The following values of work function and surface energy were obtained by calculation for 11 films that contain tantalum. All calculations used PBEsol as implemented in GPAW 26.7.0.

\begin{tabular}{lrrrr}
\hline
crystal & crystal structure & film & work function (eV) & surface energy (J/m²) \\
\hline
ZrTaN2(10-10) & P-3m1 & 7.8 Å & 3.96 & 1.9 \\
TaNbP2(010) & Pc & 14.1 Å & 4.08 & 2.6 \\
TaAsP(100) & C2/m & 8.0 Å & 4.99 & 1.6 \\
TaNb(100) & P2\_1/m & 11.2 Å & 4.02 & 2.8 \\
Ta2C(11-20) & CdI2 type & 7.7 Å & 3.68 & 3.8 \\
Hf2TaC3(100) & C2/m & 13.6 Å & 3.69 & 1.9 \\
Ta2Si(101) & I4/mcm & 5.8 Å & 3.99 & 2.9 \\
HfTa4C5(100) & C2/m & 18.3 Å & 4.46 & 3.9 \\
TaInSe2(11-20) & P-6m2 & 6.8 Å & 4.35 & 0.9 \\
TaTe4(110) & P4/mcc & 13.8 Å & 3.99 & 0.3 \\
TaSiC2(11-20) & R3m & 4.8 Å & 4.54 & 2.1 \\
\hline
\end{tabular}

A plot of the work function against the surface energy for these crystals would show no clear trend. The work function ranges from 3.68 eV for Ta2C(11-20) to 4.99 eV for TaAsP(100).